For 13 point defects in crystals that contain zinc, we calculated the change in volume per atom and distance to the site's neighbours with PBEsol, using GPAW. The results are collected in the following table.

```
crystal     crystal structure                                           defect  change in volume (%)  mean distance to neighbours (Å)
Zn3HgTe2S2               P3m1                                           25% Cl                 3.559                           2.5129
Zn2Cd2SeS3               P3m1                       Al-doped, cell of 32 atoms                -0.060                           2.3869
Zn3CdTeSe3                 Cm                                         8.33% Sb                 1.414                           2.8313
ZnSiN2                   P3m1                                           25% Ag                 2.362                           2.1327
ZnPt3              Cu3Au type                       Au-doped, cell of 32 atoms                 0.504                           2.7689
Zn3CdTe2S2               Cmm2  16.7% Ga, −2% biaxial strain in the (010) plane                 1.281                           2.5394
ZnS                    P6_3mc                       As-doped, cell of 32 atoms                 0.879                           2.3865
Zn2Sn3O8               P6_3mc                        N-doped, cell of 26 atoms                 0.215                           2.0842
Zn4TeSeS2                Pmm2    25% Cl, −3% biaxial strain in the (010) plane                 4.093                           2.5581
Zn2CdS3                  P3m1                       In-doped, cell of 36 atoms                 0.974                           2.5377
Zn                        hcp                       Ga-doped, cell of 36 atoms                 1.236                           2.7969
Zn2TeSe                   R3m                                           25% Bi                 3.515                           2.6333
ZnCdTe2                   R3m                       Ag-doped, cell of 28 atoms                 0.192                           2.7347
```

Zn4TeSeS2 with 25% Cl has the largest change in volume per atom of all entries (4.093 %), while Al-doped Zn2Cd2SeS3 has the smallest (-0.060 %). Knowing the change in volume per atom of a crystal here does not tell you much about its distance to the site's neighbours. Averaged over the 6 crystals that contain tellurium, the change in volume per atom is 2.342 %. For the remaining crystals the mean is 0.873 %.